The 8 crystals that contain oxygen in this table are compared by volume per atom and maximum atomic spin moment. The calculations used PBE and were run in SIESTA.

| crystal | structure | volume per atom (Å³) | max. spin moment of an atom (μB) |
|---|---|---|---|
| SrNbCrPbO6 | F-43m | 12.663 | 2.58 |
| Sr2IrS2O2 | I4/mmm | 18.058 | 0.54 |
| Mn3IrO | P-4m2 | 12.422 | 3.60 |
| Na4RuO4 | I4/m | 13.832 | 1.28 |
| BaNbCrPbO6 | F-43m | 13.061 | 2.61 |
| TiFeO3 | R3c | 10.537 | 3.69 |
| Sr2RuO4 | I4/mmm | 13.968 | 0.25 |
| Sr3HfMn2O9 | P4/mmm | 12.489 | 2.78 |

The volume per atom is largest for Sr2IrS2O2 (18.058 Å³) and smallest for TiFeO3 (10.537 Å³). Sorted by maximum atomic spin moment, the crystals fall roughly into the reverse order by volume per atom. A larger maximum atomic spin moment usually comes with a smaller volume per atom.

The tendency does not hold for Sr2IrS2O2 and Sr2RuO4. The maximum atomic spin moment of Sr2IrS2O2, 0.54 μB, is larger than that of Sr2RuO4, 0.25 μB, but its volume per atom, 18.058 Å³, is larger than the 13.968 Å³ of Sr2RuO4. The mean volume per atom is 14.294 Å³ for the 4 crystals that contain strontium and 12.463 Å³ for all others.